### Ionisation energy, band gap and electron affinity of films with (010) faces

Here 14 films with (010) faces appear with their ionisation energy, band gap and electron affinity, each computed with PBE using CP2K. The structures come from a prior relaxation with PBEsol.

| crystal | crystal structure | film | ionisation energy (eV) | band gap (eV) | electron affinity (eV) |
|---|---|---|---|---|---|
| TiO2(010) | Pbcn | 11.0 Å | 7.064 | 2.615 | 4.45 |
| BaTiAg2Se4(010) | I222 | 7.5 Å | 5.638 | 1.297 | 4.34 |
| Hg2SeS(010) | Cm | 4.3 Å | 5.481 | 1.516 | 3.97 |
| AlGaInN3(010) | Cm | 9.7 Å | 5.448 | 1.228 | 4.22 |
| Ge4TeSeS2(010) | Cm | 4.0 Å | 5.058 | 1.029 | 4.03 |
| GeSnN2(010) | Ima2 | 3.8 Å | 4.899 | 0.882 | 4.02 |
| GaIn4As4P(010) | Imm2 | 4.2 Å | 4.894 | 0.923 | 3.97 |
| SiGe(010) | Cm | 5.9 Å, H-capped | 4.772 | 1.496 | 3.28 |
| Ge5Te3S2(010) | Cm | 6.0 Å | 4.663 | 0.573 | 4.09 |
| Mg2SnS3(010) | Immm | 11.0 Å | 4.657 | 1.668 | 2.99 |
| Ge4SnTe3Se2(010) | Cm | 4.1 Å | 4.566 | 0.695 | 3.87 |
| GeSnTeSe(010) | Cm | 4.2 Å | 4.527 | 0.703 | 3.82 |
| ZnSb(010) | Pbca | 11.5 Å | 4.339 | 0.378 | 3.96 |
| Pb2Bi2Te5(010) | Cm | 12.7 Å | 4.302 | 0.737 | 3.56 |

The table shows a tendency for the band gap to increase with the ionisation energy. Compare Ge4TeSeS2(010) with Mg2SnS3(010): Ge4TeSeS2(010) has the higher ionisation energy (5.058 eV versus 4.657 eV) but the smaller band gap (1.029 eV versus 1.668 eV). Ge5Te3S2(010) and Pb2Bi2Te5(010) form one more exception. Ge5Te3S2(010) has the higher ionisation energy, 4.663 eV against 4.302 eV, but the band gap of Ge5Te3S2(010), at 0.573 eV, is smaller than the 0.737 eV we find for Pb2Bi2Te5(010). Crystals that contain tellurium (5 of them) reach a mean band gap of 0.747 eV, against 1.334 eV for the rest. The band gap peaks at 2.615 eV for TiO2(010) and bottoms out at 0.378 eV for ZnSb(010).